Below you'll find longitudinal speed of sound and lattice parameter a for 8 crystals of space group P2. These are calculated values. I used SevenNet with SevenNet-0+D3(BJ).

```
crystal      longitudinal speed of sound (km/s)  a (Å)
Si3SnO8                                     8.8   4.28
SiSn3O8                                     7.0   4.61
TaNbGa2O8                                   6.4   4.62
YScTa2O8                                    5.4   4.97
YScTaNbO8                                   5.5   4.99
Y2TaNbO8                                    5.9   5.13
TiSi3Sn2O12                                 3.6   5.75
TiSiO4                                      4.1   5.81
```

TiSi3Sn2O12 has the lowest longitudinal speed of sound here, 3.6 km/s. At the other end is Si3SnO8, with 8.8 km/s. Longitudinal speed of sound and lattice parameter a tend to go opposite ways. Where the longitudinal speed of sound is higher, the lattice parameter a is usually smaller. Y2TaNbO8 and YScTa2O8 go against this. Y2TaNbO8 has the higher longitudinal speed of sound of the two (5.9 km/s against 5.4 km/s), but its lattice parameter a is larger: 5.13 Å against 4.97 Å.